Each row is one of 9 point defects in crystals that contain lead. The columns hold the defect formation energy and gap between filled and empty levels. We calculated them in SIESTA with PBE.

```
crystal       crystal structure                                                                defect  defect formation energy (eV)  gap between filled and empty levels (eV)
PbIF                          –                                    I vacancy, sheet, cell of 23 atoms                          2.89                                     0.000
TiPbSb2                     R3m                                   Ti-on-Pb antisite, cell of 28 atoms                          0.45                                     0.000
Sn2Pb3SeS4                   Cm                            Pb vacancy (site 2 of 3), cell of 29 atoms                          1.80                                     0.000
SnPb5Se2S4                 C2/m                   S vacancy (next to 4 Pb and 2 Sn), cell of 23 atoms                          2.46                                     0.153
Pb7SeS6                    C2/m                                      S interstitial, cell of 29 atoms                          1.58                                     0.408
Pb2SeS                     R-3m                                          Se vacancy, cell of 27 atoms                          2.33                                     0.501
CaPbF4                     R-3m  Ca vacancy, −1% biaxial strain in the (0001) plane, cell of 23 atoms                         11.28                                     0.614
Mg4SnPbO8                 F-43m                   O vacancy (next to 3 Mg and 1 Pb), cell of 27 atoms                          1.75                                     0.912
Ti2Pb4Sb2O13               Imm2                             O vacancy (site 5 of 7), cell of 41 atoms                          2.46                                     0.965
```

In this table, the defect formation energy and the gap between filled and empty levels show no clear relation.